For 11 crystals of space group P4/mmm, degree of spin polarisation near the Fermi level, density of states near the Fermi level and volume per atom were computed with Quantum ESPRESSO 7.5 at the PBE level and are collected below.

| crystal | degree of spin polarisation (%) | DOS within 0.2 eV of the Fermi level (states/eV per atom) | volume per atom (Å³) |
|---|---|---|---|
| Ba2TaMnO6 | 99 | 0.073 | 13.76 |
| Ba2TaFeO6 | 62 | 0.220 | 13.83 |
| LaCrSO2 | 92 | 0.357 | 14.74 |
| MnPd | 36 | 0.433 | 14.80 |
| MnCrSe2 | 38 | 0.470 | 19.28 |
| Mg2Mn2N | 20 | 0.597 | 14.32 |
| LiNiO2 | 7 | 0.715 | 8.05 |
| Fe2Ni2N | 65 | 0.881 | 10.71 |
| Fe3Co2Ni | 71 | 1.031 | 11.51 |
| CoCuHg2 | 68 | 1.070 | 16.25 |
| BaCo2Bi2O | 30 | 1.086 | 22.63 |

Volumes per atom range from 8.05 Å³ for LiNiO2 to 22.63 Å³ for BaCo2Bi2O. We see no systematic dependence of volume per atom on density of states near the Fermi level here. Among the 3 crystals that contain nickel, the mean volume per atom is 10.09 Å³. For all others it is 16.20 Å³.